Below are the mean nearest-neighbour distance, density and density of states near the Fermi level of 11 crystals of four elements. The calculations used r2SCAN as implemented in GPAW. No calculation is needed for the mean atomic mass, since the formula determines it.

| crystal | mean nearest-neighbour distance (Å) | density (g/cm³) | mean atomic mass (u) | DOS within 0.2 eV of the Fermi level (states/eV per atom) |
|---|---|---|---|---|
| NbCrAlC (P-6m2) | 2.2240 | 6.0 | 45.97 | 0.601 |
| TiAlWC (P-6m2) | 2.2798 | 8.4 | 67.67 | 0.545 |
| BaSn2AsP (P4mm) | 2.7971 | 4.7 | 96.13 | 0.491 |
| TaWMoP3 (Cm) | 2.4625 | 10.3 | 92.28 | 0.488 |
| TiCrAlC (P-3m1) | 2.1852 | 4.7 | 34.71 | 0.417 |
| TaCrAlC (P-3m1) | 2.2171 | 8.9 | 67.98 | 0.394 |
| AuPdSnSb (P3m1) | 2.7739 | 10.3 | 135.97 | 0.381 |
| CoCu2AuSn4 (P3m1) | 2.6017 | 9.4 | 107.23 | 0.378 |
| InCuAu2Sn (P3m1) | 2.7245 | 11.5 | 138.20 | 0.300 |
| CsLaTa2O6 (Fm-3m) | 2.2088 | 8.9 | 72.97 | 0.299 |
| Be3InAs2P (P-6m2) | 2.3038 | 4.5 | 46.10 | 0.291 |

Of all entries, BaSn2AsP has the largest mean nearest-neighbour distance (2.7971 Å) and TiCrAlC the smallest mean nearest-neighbour distance (2.1852 Å). Crystals with a larger mean nearest-neighbour distance mostly have a higher mean atomic mass as well. Be3InAs2P and CsLaTa2O6 run counter to this tendency. The mean nearest-neighbour distance of Be3InAs2P (2.3038 Å) exceeds that of CsLaTa2O6 (2.2088 Å), whereas the mean atomic mass of Be3InAs2P (46.10 u) is lower than that of CsLaTa2O6 (72.97 u).